Calculated values of volume per atom, density, basal-plane Drude plasma energy and formation energy for 6 crystals of space group P4/mmm are collected in the table. All calculations used optB86b-vdW and were run in VASP.

| crystal | volume per atom (Å³) | density (g/cm³) | basal-plane Drude plasma energy (eV) | formation energy (eV/atom) |
|---|---|---|---|---|
| NbIr | 15.8 | 14.94 | 7.86 | −0.5558 |
| NiCu | 11.1 | 9.18 | 6.07 | 0.0439 |
| AlRu2Si | 12.9 | 8.28 | 6.60 | −0.6691 |
| CuIr | 13.2 | 16.04 | 8.00 | 0.2732 |
| ZnNi | 11.8 | 8.73 | 5.46 | −0.2644 |
| NiW | 13.1 | 15.34 | 7.08 | 0.0587 |

Among these crystals, the basal-plane Drude plasma energy is highest for CuIr (8.00 eV) and lowest for ZnNi (5.46 eV). Crystals with a larger volume per atom tend to have a higher basal-plane Drude plasma energy as well. The trend does not hold for NbIr relative to CuIr. The volume per atom is larger for NbIr (15.8 Å³) than for CuIr (13.2 Å³), while the basal-plane Drude plasma energy is lower for NbIr (7.86 eV) than for CuIr (8.00 eV). A mean basal-plane Drude plasma energy of 6.20 eV is found for the 3 crystals that contain nickel, compared with 7.49 eV for all others.